### Minimum direct gaps for a set of crystals that contain gallium

The following table gathers 13 crystals that contain gallium, together with their minimum direct gaps as calculated at the PBE0@PBE level in GPAW 26.7.0. The structures entering these calculations come from an earlier relaxation with PBEsol. Only the mean atomic mass stands apart here, as it is obtained from the formula and not from the calculations.

| crystal | mean atomic mass (u) | minimum direct gap (eV) |
|---|---|---|
| AlGa2As3 (P3m1) | 65.20 | 2.2 |
| GaBP2 (P3m1) | 35.62 | 2.5 |
| LiGaSiO4 (C2/m) | 24.11 | 6.2 |
| AlGaIn2Se6 (P1) | 80.02 | 2.4 |
| Al2GaAs2P (Imm2) | 50.75 | 3.1 |
| Al2GaIn3P6 (P3m1) | 54.50 | 2.3 |
| BaAlGaO3F2 (P-62c) | 40.00 | 6.8 |
| AlGaInAs3 (Cm) | 72.72 | 1.9 |
| Ga2O3 (Cmcm) | 37.49 | 3.8 |
| Al5GaSb6 (Pm) | 77.93 | 2.1 |
| GaIn2P3 (P3m1) | 65.38 | 2.0 |
| Al2Ga3Sb3As2 (Cm) | 77.83 | 1.6 |
| AlGaO3 (R-3) | 28.94 | 6.7 |

The minimum direct gap is largest for BaAlGaO3F2, at 6.8 eV, and smallest for Al2Ga3Sb3As2, at 1.6 eV. There is a general tendency in the table for the minimum direct gap to decrease as the mean atomic mass increases. You can see an exception in AlGaIn2Se6 and GaIn2P3: AlGaIn2Se6 has the higher mean atomic mass of the two, 80.02 u compared with 65.38 u, and still its minimum direct gap (2.4 eV) is larger than that of GaIn2P3 (2.0 eV). For the 4 crystals in the table that contain oxygen, the minimum direct gap averages 5.9 eV. The other crystals have a mean minimum direct gap of 2.2 eV.